We tabulate the volume per atom, effective hole mass and density for 6 crystals of space group R3m. Every entry was calculated. The method is mBEEF, and the program is VASP.

```
crystal   volume per atom (Å³)  hole mass (mₑ)  density (g/cm³)
Ba2AuN                   28.60           1.345              7.0
Sn4Se7S                  27.16           0.790              5.4
ZnAlSbS                  24.86           0.253              4.1
Ca2AuN                   20.89           3.144              5.8
ZnAlPS                   20.17           0.404              3.2
YScIn2N4                 12.85           0.442              6.8
```

Of all crystals here, Ba2AuN has the highest density. Its value is 7.0 g/cm³. The lowest density is that of ZnAlPS, at 3.2 g/cm³. The effective hole mass mostly grows with the density. A few crystals may break this pattern. An exception: Ba2AuN has a density of 7.0 g/cm³, above the 5.8 g/cm³ of Ca2AuN. Its effective hole mass, 1.345 mₑ, is smaller than the 3.144 mₑ of Ca2AuN. The mean density is 4.2 g/cm³ for the 3 crystals that contain sulfur. It is 6.5 g/cm³ for the others.